### Bulk modulus, elastic constant C44 and Debye temperature in crystals of space group P3m1 that contain sulfur

We calculated the bulk modulus, elastic constant C44 and Debye temperature of 13 crystals of space group P3m1 that contain sulfur. The method was PET-MAD-S 1.6. The program was UPET. The results are collected in the table below.

| crystal | bulk modulus (GPa) | C44 (GPa) | elastic Debye temperature (K) |
|---|---|---|---|
| Nb4CS3 | 179.73 | 116.71 | 494.2 |
| MgCu7Se2S6 | 82.66 | 14.43 | 257.8 |
| Zn2BeSeS2 | 74.66 | 35.00 | 379.1 |
| BeHgS2 | 68.16 | 27.07 | 278.0 |
| MgZn5Se3S3 | 64.56 | 24.01 | 305.7 |
| ZnHgS2 | 62.74 | 17.30 | 216.0 |
| Zn2Hg2SeS3 | 60.06 | 17.30 | 208.8 |
| Cd4TeS3 | 53.28 | 13.55 | 194.5 |
| Hg4SeS3 | 51.58 | 10.80 | 147.1 |
| Hg4Se3S | 48.13 | 12.56 | 149.8 |
| MgZn5Te5S | 47.12 | 17.48 | 227.6 |
| Mg4TeSe2S | 45.85 | 14.98 | 255.7 |
| Ge8Sn4Te8Se3S | 28.33 | 28.74 | 203.6 |

There is a tendency in the table. Crystals with a higher bulk modulus generally show a higher Debye temperature. It holds for most crystals, but not necessarily for all. Take Cd4TeS3 and Mg4TeSe2S as a counterexample. Their bulk modulus values are 53.28 GPa and 45.85 GPa. Their Debye temperature values are 194.5 K and 255.7 K. So Cd4TeS3 has the higher bulk modulus, but its Debye temperature is lower. Let us start with the bulk modulus. Nb4CS3 has the highest bulk modulus in the table, at 179.73 GPa. Ge8Sn4Te8Se3S has the lowest, at 28.33 GPa. Some crystals contain tellurium. There are 4 of them. On average, their bulk modulus is 43.64 GPa. For the others, the average is 76.92 GPa.